For 10 crystals that contain cadmium, the effective hole mass and minimum direct gap were calculated with PBE, using CP2K, and are collected in the table. The mean atomic mass is not a calculated result. It follows directly from the chemical formula. Whether all of these crystals can be made is not shown by calculations of this kind, and some exist only on paper.

```
crystal       structure  hole mass (mₑ)  minimum direct gap (eV)  mean atomic mass (u)
LiCdPO4             I-4            3.92                     3.73                 30.62
ZnCdGe2O6            R3            2.84                     1.76                 41.90
CdCl2            rutile            1.88                     2.14                 61.10
CdCO3              R-3c            1.79                     3.57                 34.48
Ba3Nb2CdO9        P-3m1            1.19                     3.10                 56.95
CdPbS2             P3m1            0.78                     1.85                 95.93
MgZn2CdSe4           Pm            0.29                     1.08                 72.92
Cd4SeS3              Pm            0.28                     0.83                 78.10
Zn3CdTeSe3         Pmm2            0.17                     0.68                 84.13
Zn2Cd4Te3Se3         Cm            0.15                     0.45                100.01
```

In general, the effective hole mass is larger where the minimum direct gap is larger. An exception is seen for Ba3Nb2CdO9 and ZnCdGe2O6: Ba3Nb2CdO9 has the larger minimum direct gap of the two (3.10 eV against 1.76 eV), yet its effective hole mass is smaller (1.19 mₑ against 2.84 mₑ). Averaged over the 4 crystals that contain selenium, the minimum direct gap is 0.76 eV. The remaining crystals average 2.69 eV. Of the listed crystals, LiCdPO4 has the largest minimum direct gap, at 3.73 eV, and Zn2Cd4Te3Se3 the smallest, at 0.45 eV.